## Crystals of space group I4/mmm compared by density of states near the Fermi level, density and mean nearest-neighbour distance

The table below lists the density of states near the Fermi level, density and mean nearest-neighbour distance of 10 crystals of space group I4/mmm, calculated with r2SCAN in VASP 6.6.1. The column for mean atomic mass follows from each formula and is not an output of the calculations.

```
crystal     mean atomic mass (u)  DOS within 0.2 eV of the Fermi level (states/eV per atom)  density (g/cm³)  mean nearest-neighbour distance (Å)
TiTa2Mo2C5                 66.17                                                        0.4             10.3                                2.153
TlNi2S2                    77.18                                                        0.9              7.0                                2.450
W2MoSi6                    70.24                                                        0.1              8.7                                2.587
LuOs2Si2                  122.32                                                        0.6             12.4                                2.532
Ta2VC3                     74.81                                                        0.4             11.7                                2.147
Hf4CN3                     96.00                                                        0.2             13.6                                2.254
ZrV2Si2                    49.86                                                        0.5              5.4                                2.481
SrRh2Ge2                   87.74                                                        0.3              7.6                                2.619
VRh2Sn                     93.87                                                        0.7             10.2                                2.735
Zn4Ni3Cu                   62.64                                                        0.4              8.8                                2.518
```

Density and density of states near the Fermi level do not appear to be related in any clear way here. Of all entries, TlNi2S2 has the highest density of states near the Fermi level at 0.9 states/eV per atom, while W2MoSi6 has the lowest at 0.1 states/eV per atom.